Band gaps for crystals that contain boron

This table holds calculated band gaps for 8 crystals that contain boron. The method is rSCAN, and the program is Quantum ESPRESSO. All crystal structures had first been relaxed with rev-vdW-DF2. Unlike the other columns, mean atomic mass is taken from the formula rather than calculated.

```
crystal           mean atomic mass (u)  band gap (eV)
AuBS2 (Pmc2_1)                      68          0.000
BN (rock salt)                      12          1.098
BN (Fmm2)                           12          3.912
B6PN5 (P-62m)                       14          1.493
BN (zinc blende)                    12          4.999
BN (wurtzite)                       12          5.794
BN (P6_3/mmc)                       12          4.102
AgBS2 (Pmc2_1)                      46          0.000
```

As band gap rises, mean atomic mass mostly falls. Against this tendency, the band gap of B6PN5 exceeds that of BN (rock salt) (1.493 eV against 1.098 eV), while its mean atomic mass is higher: 14 u against 12 u.